The table below lists the band gap, density and mean nearest-neighbour distance of 8 crystals of space group R3m that contain sulfur, all calculated with AM05 in VASP.

```
crystal   band gap (eV)  density (g/cm³)  mean nearest-neighbour distance (Å)
VCu3SeS3           0.96              4.4                                2.240
VCu3Se3S           0.83              5.1                                2.274
CdZnS2             1.37              4.5                                2.379
GeS                0.30              4.5                                2.544
GaTlSeS            0.00              7.1                                2.686
InAgSeS            0.00              6.8                                2.710
InTlSeS            0.18              7.1                                2.819
Pb7Se3S4           0.26              8.0                                2.985
```

In general, a larger band gap goes along with a lower density in this set. This is not without exceptions. Pb7Se3S4, whose band gap of 0.26 eV is larger than that of InAgSeS (0.00 eV), has a density of 8.0 g/cm³, which is higher than the 6.8 g/cm³ of InAgSeS.